Computed minimum direct gaps for selected crystals that contain oxygen

For this exercise, the minimum direct gaps of 11 crystals that contain oxygen were calculated with PBE0@PBE, using GPAW 26.7.0, and collected in the table below. We took the crystal structures as previously relaxed with r2SCAN. The column for mean atomic mass did not come from the calculations. It was worked out from the formula.

| crystal | structure | minimum direct gap (eV) | mean atomic mass (u) |
|---|---|---|---|
| NaLiNb2O6 | R3 | 5.95 | 31.2 |
| SnO2 | P4_2/mnm | 3.50 | 50.2 |
| Mg2ZnO3 | P-6m2 | 4.99 | 27.0 |
| LaYMgO4 | Aem2 | 6.59 | 45.2 |
| ZrHfO4 | Pmmn | 7.00 | 55.6 |
| NaLaHfSnO6 | I-4 | 6.97 | 55.5 |
| Sr2ZrSnO6 | I4/m | 6.79 | 48.1 |
| SiGeO4 | P-42_1m | 5.86 | 27.5 |
| WSi2GeO8 | P3m1 | 4.34 | 36.7 |
| LaLuMgO4 | Aem2 | 6.62 | 57.5 |
| YTaO4 | P2/c | 7.09 | 55.6 |

Crystals with a higher mean atomic mass mostly had a larger minimum direct gap as well, though the tendency was not strict. This did not hold for SnO2 and NaLiNb2O6. Although the mean atomic mass was higher for SnO2 (50.2 u) than for NaLiNb2O6 (31.2 u), the minimum direct gap of SnO2 (3.50 eV) was smaller than that of NaLiNb2O6 (5.95 eV). The largest minimum direct gap in the table belonged to YTaO4, at 7.09 eV, while SnO2 had the smallest minimum direct gap, at 3.50 eV. Averaged over the 3 crystals that contain lanthanum, the minimum direct gap was 6.73 eV. The remaining crystals averaged 5.69 eV.